### Table of minimum direct gap, volume per atom and formation energy for crystals of four elements

This table collects calculated minimum direct gap, volume per atom and formation energy for 6 crystals of four elements, obtained with PBEsol in SIESTA.

| crystal | structure | minimum direct gap (eV) | volume per atom (Å³) | formation energy (eV/atom) |
|---|---|---|---|---|
| LiGaSiSe4 | I-4 | 2.6 | 24.5 | −0.703 |
| Li2TaNbO6 | P4/m | 2.3 | 11.3 | −2.681 |
| Y2ScAlO6 | R-3 | 4.4 | 11.3 | −3.558 |
| TaAu3Te2Se2 | Cmm2 | 1.3 | 28.8 | −0.098 |
| Y2ScInN4 | P2/m | 0.7 | 13.2 | −1.607 |
| Ba2ZrTiO6 | Pmm2 | 2.7 | 13.8 | −3.423 |

In this table, formation energy and volume per atom tend to rise together. Compare Li2TaNbO6 and Ba2ZrTiO6: the formation energy is −2.681 eV/atom for Li2TaNbO6 and −3.423 eV/atom for Ba2ZrTiO6, yet the volume per atom of Li2TaNbO6, 11.3 Å³, is smaller than that of Ba2ZrTiO6, 13.8 Å³. The 3 crystals that contain oxygen have a mean formation energy of −3.221 eV/atom, the others a mean of −0.803 eV/atom. The highest formation energy in the table belongs to TaAu3Te2Se2 (−0.098 eV/atom), the lowest to Y2ScAlO6 (−3.558 eV/atom).